### Overview of minimum direct gap and effective electron mass for crystals of three elements

Below are 11 crystals of three elements with their minimum direct gap and effective electron mass. All values were calculated with PBE in VASP 6.6.1. The structures had already been relaxed with PBEsol before any of these calculations.

\begin{tabular}{lrrr}
\hline
crystal & structure & minimum direct gap (eV) & electron mass (mₑ) \\
\hline
Si2CO6 & C222 & 6.0 & 0.55 \\
NaLiCl2 & P4/mmm & 5.7 & 0.43 \\
Mg2SiO4 & spinel & 4.9 & 0.39 \\
ZrSiO4 & P2 & 4.8 & 1.91 \\
YScO3 & P3m1 & 4.1 & 0.97 \\
Sr3V2O8 & R-3m & 3.8 & 2.07 \\
ScInN2 & R-3m & 2.6 & 0.71 \\
SiGe5N8 & I-4 & 2.2 & 0.25 \\
K2PdC2 & P-3m1 & 1.4 & 0.38 \\
La2ReO5 & P4/n & 0.8 & 1.09 \\
Nb2Pd3Se8 & Pbam & 0.6 & 0.50 \\
\hline
\end{tabular}

The minimum direct gap ranges from 0.6 eV for Nb2Pd3Se8 up to 6.0 eV for Si2CO6. The minimum direct gap does not follow the effective electron mass in any clear way in this set.